**Computed electronic permittivity and band gap of crystals that contain indium**

Below are the electronic permittivity and band gap of 6 crystals that contain indium. These were computed, not measured. We used PBE as run in Quantum ESPRESSO 7.5. The crystal structures had been relaxed with PBEsol before these calculations. Unlike the other columns, the mean atomic mass was not computed. It was derived from the formula.

```
crystal,structure,electronic relative permittivity,mean atomic mass (u),band gap (eV)
AlInO3,P6_3/mmc,3.94,38.0,2.4
Sc2InN3,P-3m1,9.36,41.1,1.0
YScInN3,P3m1,9.20,48.5,1.2
Al2InN3,P-3m1,6.56,35.1,2.6
YInN2,R-3m,8.69,57.9,1.7
ScInN2,R-3m,8.97,46.9,1.9
```

Of all the crystals, Sc2InN3 reached the highest electronic permittivity: 9.36. AlInO3 had the lowest electronic permittivity: 3.94. Band gap and electronic permittivity tended to move in opposite directions. A larger band gap usually came with a lower electronic permittivity. An exception appeared with Al2InN3. Its band gap of 2.6 eV exceeded the 2.4 eV of AlInO3. Its electronic permittivity of 6.56 was nonetheless higher than that of AlInO3, which was 3.94.